Table of net spin moments per atom, calculated with r2SCAN in VASP, covering 9 crystals of four elements. These calculations use geometries relaxed earlier with PBE+U. The mean atomic mass needs no calculation beyond the formula.

| crystal | mean atomic mass (u) | net moment per atom (μB) |
|---|---|---|
| Ca2MnInO5 (Ima2) | 36.66 | 0.444 |
| MnZnCdO4 (P4_122) | 42.39 | 0.429 |
| FeNiAu2F7 (Imma) | 58.31 | 0.273 |
| Li2VSiO5 (P4/nmm) | 19.21 | 0.111 |
| Ba4Cr3MoO12 (I4/mmm) | 49.66 | 0.103 |
| SrCrInO4 (Pnma) | 45.49 | 0.000 |
| RbK2VO3 (P2_13) | 37.51 | 0.000 |
| Cd2Co2OF6 (I4_1/amd) | 42.97 | 0.000 |
| Ba5Fe4CO13 (Pm) | 49.13 | 0.000 |

Plotted against the mean atomic mass, the net spin moment per atom would show no clear pattern for these entries. Although MnZnCdO4 and Cd2Co2OF6 are close in mean atomic mass, at 42.39 u and 42.97 u, their net spin moments per atom of 0.429 μB and 0.000 μB are well apart.